This entry covers 13 crystals of space group P31m that contain nitrogen. Their bulk modulus, Young's modulus and lattice parameter c were calculated with PBE, using the unnamed code.

```json
[
  {"crystal": "Zr3HfNb2C3N3", "bulk modulus (GPa)": 250.7, "Young's modulus (GPa)": 371, "c (Å)": 5.49},
  {"crystal": "Zr3Hf2NbC3N3", "bulk modulus (GPa)": 239.2, "Young's modulus (GPa)": 348, "c (Å)": 5.51},
  {"crystal": "Al5GaN6", "bulk modulus (GPa)": 189.8, "Young's modulus (GPa)": 292, "c (Å)": 5.06},
  {"crystal": "Al5InN6", "bulk modulus (GPa)": 180.0, "Young's modulus (GPa)": 266, "c (Å)": 5.15},
  {"crystal": "Ga2InB3P3N3", "bulk modulus (GPa)": 145.7, "Young's modulus (GPa)": 245, "c (Å)": 5.49},
  {"crystal": "MgZn2Si3N6", "bulk modulus (GPa)": 159.3, "Young's modulus (GPa)": 226, "c (Å)": 5.29},
  {"crystal": "Mg2ZnSi3N6", "bulk modulus (GPa)": 153.3, "Young's modulus (GPa)": 217, "c (Å)": 5.31},
  {"crystal": "GaIn2B3P3N3", "bulk modulus (GPa)": 133.9, "Young's modulus (GPa)": 210, "c (Å)": 5.61},
  {"crystal": "ScAl2In3N6", "bulk modulus (GPa)": 145.4, "Young's modulus (GPa)": 168, "c (Å)": 5.49},
  {"crystal": "AlIn5N6", "bulk modulus (GPa)": 132.3, "Young's modulus (GPa)": 160, "c (Å)": 5.66},
  {"crystal": "Ga6P5N", "bulk modulus (GPa)": 86.1, "Young's modulus (GPa)": 136, "c (Å)": 6.19},
  {"crystal": "Ga6As3P2N", "bulk modulus (GPa)": 75.2, "Young's modulus (GPa)": 115, "c (Å)": 6.34},
  {"crystal": "Ga6As3PN2", "bulk modulus (GPa)": 81.3, "Young's modulus (GPa)": 114, "c (Å)": 6.19}
]
```

Sorting by lattice parameter c roughly sorts by bulk modulus in the opposite direction. The match is not exact. Compare Zr3Hf2NbC3N3 with Mg2ZnSi3N6. The lattice parameter c of Zr3Hf2NbC3N3 is larger, at 5.51 Å versus 5.31 Å. Its bulk modulus, at 239.2 GPa versus 153.3 GPa, is higher all the same. Zr3Hf2NbC3N3 and ScAl2In3N6 have nearly the same lattice parameter c, at 5.51 Å and 5.49 Å. Their bulk modulus differs clearly, at 239.2 GPa and 145.4 GPa.